# Mean nearest-neighbour distance and minimum direct gap for a set of crystals of three elements

This table summarizes mean nearest-neighbour distance and minimum direct gap of 13 crystals of three elements, as computed at the BLYP+D3(BJ) level with SIESTA 5.4.2.

| crystal | structure | mean nearest-neighbour distance (Å) | minimum direct gap (eV) |
|---|---|---|---|
| MgHg4Te5 | I-4m2 | 2.793 | 0.222 |
| MgHg4S5 | I-4m2 | 2.517 | 0.327 |
| Ga4Se3S | R3m | 2.456 | 0.541 |
| Ga2SeS | P6_3mc | 2.430 | 0.820 |
| Zn5TeSe4 | I-4m2 | 2.492 | 1.059 |
| SrSnO3 | cubic perovskite | 2.233 | 1.286 |
| Ag3PS4 | I-42m | 2.264 | 1.381 |
| Mg2PI | R-3m | 2.721 | 1.428 |
| Ba2PI | R-3m | 3.310 | 1.566 |
| Ca2PI | R-3m | 2.938 | 1.918 |
| AlGa5N6 | Cm | 1.941 | 2.215 |
| KNaH2 | P4/mmm | 2.567 | 2.853 |
| SrCaH4 | Pmc2_1 | 2.315 | 4.039 |

The tabulated values show no consistent link between minimum direct gap and mean nearest-neighbour distance.